## How crystals that contain niobium compare: densities of states near the Fermi level

Here are 15 crystals that contain niobium with their densities of states near the Fermi level. None of these numbers were measured. They come from optB86b-vdW calculations run in VASP. A separate method, PBE+D3(BJ), was used earlier to relax the crystal structures. The mean atomic mass is not a calculated result. It follows directly from each formula.

```
crystal    structure  DOS within 0.2 eV of the Fermi level (states/eV per atom)  mean atomic mass (u)
NbWTe2Se2       P3m1                                                      0.577                   115
NbWTe2S2        P3m1                                                      0.646                    99
TaNbTe2S2      P-6m2                                                      1.097                    99
HfNbSe4         C2/m                                                      0.425                    98
HfNbSe4         P2/m                                                      0.428                    98
NbWSe3S         P3m1                                                      0.490                    91
NbTeS            R3m                                                      0.965                    84
NbSe2            R3m                                                      0.867                    84
ScNbSe4        P-6m2                                                      1.033                    76
NbSeS            R3m                                                      0.860                    68
NbWS4          P-6m2                                                      0.425                    67
NbWS4             Cm                                                      0.455                    67
NbWMoS6           Cm                                                      0.341                    63
NbInS4         P-6m2                                                      0.969                    56
LiNbNCl        P-6m2                                                      0.548                    37
```

Knowing the density of states near the Fermi level of a crystal in this table tells you little about its mean atomic mass. 6 crystals in the table contain tungsten. Their mean density of states near the Fermi level is 0.489 states/eV per atom. For the rest, it is 0.799 states/eV per atom.